With the unnamed code, the volumes per atom were computed at the LDA level for 9 crystals that contain tantalum, which are collected in the following table. The mean atomic mass is not a calculated result but follows directly from the chemical formula.

\begin{tabular}{lrr}
\hline
crystal & volume per atom (Å³) & mean atomic mass (u) \\
\hline
TaSe2 (Pa-3) & 20.49 & 112.96 \\
Ta3Co7Mo3 (R3m) & 12.40 & 95.63 \\
Ta2O5 (Cmmm) & 13.49 & 63.13 \\
TaTe2 (Pa-3) & 25.48 & 145.38 \\
HfTaV4N6 (P3m1) & 9.08 & 53.94 \\
TaS2 (Pa-3) & 17.72 & 81.69 \\
TaO2 (Pa-3) & 10.37 & 70.98 \\
TiTaAl2 (P2/m) & 16.09 & 70.70 \\
TaSe2 (P6\_3/mmc) & 20.93 & 112.96 \\
\hline
\end{tabular}

The largest volume per atom in the table is found for TaTe2 (25.48 Å³), the smallest for HfTaV4N6 (9.08 Å³). In general, a larger volume per atom goes with a higher mean atomic mass in this table, although the relation does not hold for every pair. Against this tendency, the mean atomic mass of Ta2O5 (63.13 u) is lower than that of TaO2 (70.98 u), even though the volume per atom of Ta2O5 (13.49 Å³) is larger than that of TaO2 (10.37 Å³). Calculated volumes are usually slightly underestimated by LDA, and the densities are slightly overestimated as a result.